**Calculated density of states near the Fermi level, formation energy, volume per atom and density of crystals of space group I4/mmm**

This table covers 12 crystals of space group I4/mmm. For each crystal it gives the density of states near the Fermi level, formation energy, volume per atom and density. The values come from calculations with LDA in SIESTA.

| crystal | DOS within 0.2 eV of the Fermi level (states/eV per atom) | formation energy (eV/atom) | volume per atom (Å³) | density (g/cm³) |
|---|---|---|---|---|
| WAs2 | 0.623 | 0.227 | 17.5 | 10.550 |
| TaCr2W2 | 0.471 | 0.063 | 14.1 | 15.389 |
| TaCo2W2 | 1.071 | 0.043 | 13.6 | 16.302 |
| Ti2In | 1.113 | −0.187 | 17.6 | 6.610 |
| MgN2 | 0.515 | −0.284 | 9.5 | 3.046 |
| WSi2 | 0.080 | −0.437 | 13.2 | 10.059 |
| SrNi2Ge2 | 0.629 | −0.548 | 16.7 | 6.977 |
| Nb4CN2 | 0.471 | −1.254 | 11.8 | 8.293 |
| Hf2Nb3N5 | 0.389 | −1.963 | 10.7 | 10.924 |
| Hf2Ti3N5 | 0.387 | −2.425 | 10.1 | 9.425 |
| V2O5 | 0.301 | −2.449 | 14.8 | 2.912 |
| Ba3SnO4 | 0.214 | −2.480 | 18.7 | 6.594 |

The highest density of states near the Fermi level in the table belongs to Ti2In, at 1.113 states/eV per atom. The lowest belongs to WSi2, at 0.080 states/eV per atom. The formation energy and the density of states near the Fermi level tend to rise together. There may be exceptions. Compare TaCr2W2 with SrNi2Ge2. TaCr2W2 has a formation energy of 0.063 eV/atom, SrNi2Ge2 one of −0.548 eV/atom. Still, TaCr2W2 has a lower density of states near the Fermi level, with 0.471 states/eV per atom against 0.629 states/eV per atom.